### Computed density of states near the Fermi level and work function of films that contain nickel

The table lists density of states near the Fermi level and work function for 8 films that contain nickel, calculated at the BEEF-vdW level with VASP. The geometries were relaxed with PBEsol prior to these calculations.

| crystal | crystal structure | film | DOS within 0.2 eV of the Fermi level (states/eV per atom) | work function (eV) |
|---|---|---|---|---|
| NiSi2(311) | – | 15 Å, Si at the surface | 0.21 | 5.1 |
| Al2Ni9Si16(311) | – | 15 Å, Al at the surface | 0.33 | 4.9 |
| Fe3Ni2Pt(100) | Pmma | 3.6 Å | 0.97 | 4.9 |
| Ni9Si16Ge2(311) | – | 15 Å, Ge at the surface | 0.20 | 4.9 |
| Ni3Cu4(100) | C2/m | 12.3 Å | 0.87 | 4.8 |
| CoNi(11-20) | WC type | 4.9 Å | 1.42 | 4.7 |
| NiGe(110) | Pnma | 7.2 Å | 0.56 | 4.7 |
| Ni9Si16Sn2(311) | – | 15 Å, Sn at the surface | 0.20 | 4.5 |

The mean density of states near the Fermi level is 0.24 states/eV per atom for the 4 crystals that contain silicon and 0.95 states/eV per atom for all others. No clear link between work function and density of states near the Fermi level appears among these crystals.